# Comparing crystals of space group C2/m by Poisson's ratio and Debye temperature

The following table holds results for 11 crystals of space group C2/m, namely their Poisson's ratio and Debye temperature. These were computed with MACE-MPA-0 in MACE.

\begin{tabular}{lrr}
\hline
crystal & Poisson's ratio & elastic Debye temperature (K) \\
\hline
MnSnN2 & 0.3551 & 348.3 \\
W6C5 & 0.2767 & 368.9 \\
Ni2Cu3 & 0.3211 & 389.1 \\
Al4CoCu & 0.3554 & 409.2 \\
TaMo7 & 0.3405 & 420.4 \\
AlInCu2O4 & 0.3362 & 439.3 \\
Fe7Co & 0.2982 & 518.6 \\
ScGaO3 & 0.3014 & 565.7 \\
La2Sc8AlInN12 & 0.2511 & 620.5 \\
Y3Sc2InN6 & 0.2199 & 624.2 \\
HfSi2Ge4SnO16 & 0.2535 & 691.8 \\
\hline
\end{tabular}

In this table, a higher Poisson's ratio mostly goes along with a lower Debye temperature. One exception is AlInCu2O4 compared with W6C5: its Poisson's ratio is higher, 0.3362 against 0.2767, but its Debye temperature of 439.3 K is higher than the 368.9 K of W6C5.